This table holds calculated band gap and density for 10 crystals that contain strontium. The method is PBEsol, and the program is the unnamed code. Mean atomic mass is given for reference. It is determined by the formula, not computed.

| crystal | structure | band gap (eV) | mean atomic mass (u) | density (g/cm³) |
|---|---|---|---|---|
| Sr2TiO4 | I4/mmm | 2.01 | 41.0 | 5.1 |
| SrZnO2 | Cmcm | 2.12 | 46.2 | 5.7 |
| Sr2ZrPbO6 | I4/m | 2.37 | 57.0 | 6.7 |
| Sr2Al3Ge3PbH3 | R3 | 0.29 | 57.0 | 5.0 |
| SrAl2Ge2 | P-3m1 | 0.00 | 57.4 | 4.2 |
| SrMg2ZnIn | I4mm | 0.00 | 63.3 | 4.1 |
| SrMnTeO | Cmcm | 0.00 | 71.5 | 5.3 |
| SrCd2P2 | P-3m1 | 0.78 | 74.9 | 5.4 |
| Sr4Ca2Li3Pt3 | P1 | 0.00 | 86.4 | 4.8 |
| SrCdGe | P-6m2 | 0.00 | 90.9 | 5.6 |

Crystals with a higher mean atomic mass mostly have a smaller band gap. SrAl2Ge2 and SrCd2P2 are one counterexample. The mean atomic mass of SrCd2P2 (74.9 u) is higher than that of SrAl2Ge2 (57.4 u), but the band gap of SrCd2P2 (0.78 eV) is larger than that of SrAl2Ge2 (0.00 eV). Band gaps calculated with PBEsol are usually smaller than measured ones. Whether all of these crystals can be made is not something these calculations show. Some are known only on paper.